Maximum shift of a host atom and outward shift of the neighbours of silicon vacancies

Let's look at 9 silicon vacancies. We use GPAW 26.7.0 with PBE to calculate their maximum shift of a host atom and outward shift of the neighbours, and the table sums them up.

| crystal | crystal structure | defect | max. shift of a host atom (Å) | mean outward shift of neighbours (Å) |
|---|---|---|---|---|
| SiGe5 | R3 | Si vacancy (site 1 of 2), cell of 23 atoms | 0.5 | -0.30 |
| Si2Ge | I-4m2 | Si vacancy (next to 4 Ge), cell of 29 atoms | 0.3 | -0.29 |
| Si7Ge | C2/m | Si vacancy (site 2 of 5), cell of 31 atoms | 0.4 | -0.28 |
| Si5Ge3C2 | C2 | Si vacancy (site 2 of 3), cell of 29 atoms | 0.4 | -0.25 |
| SiGe7 | Amm2 | Si vacancy, cell of 31 atoms | 0.3 | -0.24 |
| SiGe | wurtzite | Si vacancy, cell of 35 atoms | 0.3 | -0.16 |
| Ti4Si3Ge | Fmmm | Si vacancy (next to 4 Si and 8 Ti), cell of 31 atoms | 0.1 | -0.02 |
| SiTe2 | – | Si vacancy, sheet, cell of 35 atoms | 0.1 | 0.12 |
| SiC | P6_3mc | Si vacancy (site 2 of 3), cell of 47 atoms | 0.3 | 0.26 |

The table shows a clear tendency. Crystals whose maximum shift of a host atom is larger mostly have an outward shift of the neighbours that is smaller. Take the Si vacancy in Si5Ge3C2 and the Si vacancy in Si2Ge. The maximum shift of a host atom of the Si vacancy in Si5Ge3C2 is larger, 0.4 Å against 0.3 Å, but its outward shift of the neighbours, -0.25 Å, is larger than that of the Si vacancy in Si2Ge, -0.29 Å. If we scan the outward shift of the neighbours column, the Si vacancy in SiC comes out on top and the Si vacancy in SiGe5 ends up at the bottom.